For 11 crystals that contain platinum, the density of states near the Fermi level and volume per atom were calculated with r2SCAN using GPAW, and the results are collected in the following table.

\begin{tabular}{lrr}
\hline
crystal & DOS within 0.2 eV of the Fermi level (states/eV per atom) & volume per atom (Å³) \\
\hline
GaPt (P2\_13) & 0.21 & 14.9 \\
Ga3Pt2 (P-3m1) & 0.23 & 16.4 \\
Pd3PtSi4 (Pm) & 0.23 & 14.9 \\
LiInPtSn (F-43m) & 0.24 & 18.1 \\
CuAuPt4Sn2 (Amm2) & 0.33 & 16.5 \\
PtIrSi2 (Pmm2) & 0.33 & 14.2 \\
Pd3Pt2Si3Ge2 (P3m1) & 0.38 & 16.9 \\
MgPt (P2\_13) & 0.38 & 16.1 \\
HgPtSi (half-Heusler) & 0.47 & 19.6 \\
YPt3B (Pm-3m) & 0.53 & 16.0 \\
AgPt2IrMo4 (Pmm2) & 0.63 & 15.3 \\
\hline
\end{tabular}

As far as this table shows, the density of states near the Fermi level cannot be told from the volume per atom. HgPtSi has the largest volume per atom in the table, 19.6 Å³, and PtIrSi2 the smallest volume per atom, 14.2 Å³.